The table below lists the density of states near the Fermi level, maximum shift of a host atom and defect formation energy of 9 point defects in crystals that contain gallium. All values were calculated with PBE in VASP.

```json
[
  {"crystal": "Ti4AlGaC2", "crystal structure": "P-6m2", "defect": "Ti-on-Ga antisite, cell of 32 atoms", "DOS within 0.4 eV of the Fermi level (states/eV per atom)": 0.54, "max. shift of a host atom (Å)": 0.047, "defect formation energy (eV)": 1.597},
  {"crystal": "GaPb3", "crystal structure": "P6_3/mmc", "defect": "Pb-on-Ga antisite, cell of 24 atoms", "DOS within 0.4 eV of the Fermi level (states/eV per atom)": 0.56, "max. shift of a host atom (Å)": 0.062, "defect formation energy (eV)": -0.242},
  {"crystal": "Zr2Ga", "crystal structure": "I4/mcm", "defect": "Ga-on-Zr antisite, cell of 24 atoms", "DOS within 0.4 eV of the Fermi level (states/eV per atom)": 0.96, "max. shift of a host atom (Å)": 0.077, "defect formation energy (eV)": 2.045},
  {"crystal": "HfGa2Ag", "crystal structure": "P4/mmm", "defect": "Hf-on-Ga antisite, cell of 32 atoms", "DOS within 0.4 eV of the Fermi level (states/eV per atom)": 0.43, "max. shift of a host atom (Å)": 0.123, "defect formation energy (eV)": 1.006},
  {"crystal": "Ga3Sb2As", "crystal structure": "P3m1", "defect": "Ga interstitial, cell of 25 atoms", "DOS within 0.4 eV of the Fermi level (states/eV per atom)": 0.13, "max. shift of a host atom (Å)": 0.141, "defect formation energy (eV)": 1.496},
  {"crystal": "GaInBAs3", "crystal structure": "P3m1", "defect": "Ga-on-In antisite, cell of 24 atoms", "DOS within 0.4 eV of the Fermi level (states/eV per atom)": 0.06, "max. shift of a host atom (Å)": 0.198, "defect formation energy (eV)": -0.625},
  {"crystal": "GaInTe2", "crystal structure": "P2/m", "defect": "In vacancy (site 2 of 2), cell of 23 atoms", "DOS within 0.4 eV of the Fermi level (states/eV per atom)": 0.38, "max. shift of a host atom (Å)": 0.260, "defect formation energy (eV)": 0.483},
  {"crystal": "GaIn2Te3", "crystal structure": "P-3m1", "defect": "H interstitial, cell of 25 atoms", "DOS within 0.4 eV of the Fermi level (states/eV per atom)": 0.41, "max. shift of a host atom (Å)": 0.741, "defect formation energy (eV)": 0.708},
  {"crystal": "AlGaAsN", "crystal structure": "P3m1", "defect": "As-on-Ga antisite (4-fold site), cell of 32 atoms", "DOS within 0.4 eV of the Fermi level (states/eV per atom)": 0.07, "max. shift of a host atom (Å)": 0.825, "defect formation energy (eV)": 1.177}
]
```

- In the density of states near the Fermi level column, the top value is found for the Ga-on-Zr antisite in Zr2Ga and the bottom value for the Ga-on-In antisite in GaInBAs3, 0.96 states/eV per atom and 0.06 states/eV per atom respectively.
- Crystals with a larger maximum shift of a host atom tend to have a lower density of states near the Fermi level.
- The Ga-on-Zr antisite in Zr2Ga and the Ti-on-Ga antisite in Ti4AlGaC2 go against this tendency: the Ga-on-Zr antisite in Zr2Ga has the larger maximum shift of a host atom (0.077 Å against 0.047 Å), yet its density of states near the Fermi level is higher, 0.96 states/eV per atom against 0.54 states/eV per atom.
- The comparison of the H interstitial in GaIn2Te3 with the Ga interstitial in Ga3Sb2As shows yet another exception of the same kind. With 0.741 Å, the H interstitial in GaIn2Te3 has the larger maximum shift of a host atom (against 0.141 Å for the Ga interstitial in Ga3Sb2As), and still its density of states near the Fermi level, 0.41 states/eV per atom, is higher than the 0.13 states/eV per atom obtained for the Ga interstitial in Ga3Sb2As.
- Splitting the table into the 3 crystals that contain arsenic and the rest gives mean density of states near the Fermi level values of 0.09 states/eV per atom and 0.55 states/eV per atom.

Each defect is taken as neutral, and any atom added or removed is exchanged with the pure element.